# Minimum direct gaps of crystals that contain beryllium

The minimum direct gaps in the following table were computed in GPAW with PBEsol, for 11 crystals that contain beryllium. The structures used here come from an earlier relaxation with r2SCAN, not with the method used for these values. I added the mean atomic mass for comparison. It comes from the formula, not from the calculations.

| crystal | structure | minimum direct gap (eV) | mean atomic mass (u) |
|---|---|---|---|
| Be2C | antifluorite | 4.205 | 10.0 |
| Be4SeS3 | P-43m | 4.093 | 26.4 |
| BeAl2SiP4 | I-42m | 1.254 | 26.9 |
| Li2BeSnS4 | I-4 | 2.497 | 33.7 |
| Be2SiSnP4 | I-4 | 1.228 | 36.1 |
| Zn2BeSeS2 | P3m1 | 1.875 | 47.1 |
| Be3CdTe2S2 | Cmm2 | 1.302 | 57.3 |
| ZnBeCdSe3 | P3m1 | 0.988 | 70.6 |
| BeCd2Se3 | Cc | 1.172 | 78.5 |
| BeAg2SnSe4 | I-4 | 0.368 | 82.4 |
| BeCd4Te3Se2 | Cm | 0.546 | 99.9 |

As a rule, a larger minimum direct gap goes with a lower mean atomic mass in this table, with some exceptions. This does not hold for Zn2BeSeS2 and BeAl2SiP4. Although Zn2BeSeS2 has a larger minimum direct gap, 1.875 eV against 1.254 eV, its mean atomic mass of 47.1 u is higher than the 26.9 u of BeAl2SiP4.

The same happens with Be3CdTe2S2 and Be2SiSnP4. Although Be3CdTe2S2 has a larger minimum direct gap than Be2SiSnP4 (1.302 eV versus 1.228 eV), it has a mean atomic mass of 57.3 u, which is higher than the 36.1 u found for Be2SiSnP4. On average, the minimum direct gap is 1.002 eV for the 4 crystals that contain cadmium and 2.217 eV for the remaining ones. Be2C has the largest minimum direct gap in the table, 4.205 eV, and BeAg2SnSe4 the smallest, 0.368 eV.